### Table of Poisson's ratio, mean nearest-neighbour distance and effective electron mass for crystals that contain indium

For 12 crystals that contain indium, the table reports the Poisson's ratio, mean nearest-neighbour distance and effective electron mass as calculated with PBEsol in GPAW.

| crystal | Poisson's ratio | mean nearest-neighbour distance (Å) | electron mass (mₑ) |
|---|---|---|---|
| Al2InF9 (P-3m1) | 0.29 | 1.84 | 0.597 |
| AlInO3 (R3m) | 0.31 | 1.94 | 0.260 |
| ScInO3 (R-3) | 0.32 | 2.07 | 0.435 |
| ScInN2 (P3m1) | 0.35 | 2.11 | 0.203 |
| ZnIn4CdO8 (F-43m) | 0.34 | 2.12 | 0.170 |
| MnInF3 (R3m) | 0.36 | 2.20 | 0.424 |
| AlInAsP (Pmm2) | 0.29 | 2.45 | 0.101 |
| Al2InBiP2 (Cm) | 0.28 | 2.45 | 0.071 |
| InP (wurtzite) | 0.29 | 2.54 | 0.055 |
| InP (zinc blende) | 0.29 | 2.54 | 0.047 |
| GaInCdTe4 (I-4) | 0.26 | 2.69 | 0.090 |
| K2GaInSe4 (I-42m) | 0.25 | 2.70 | 0.218 |

As a rule, the mean nearest-neighbour distance is smaller where the effective electron mass is larger, with some exceptions. Compared with Al2InBiP2, K2GaInSe4 has a larger effective electron mass (0.218 mₑ against 0.071 mₑ) and still a mean nearest-neighbour distance that is larger (2.70 Å against 2.45 Å).

Al2InF9 shows the largest effective electron mass in the table, at 0.597 mₑ, while InP (zinc blende) shows the smallest effective electron mass, at 0.047 mₑ. A mean effective electron mass of 0.069 mₑ holds for the 4 crystals that contain phosphorus, against 0.300 mₑ for the rest.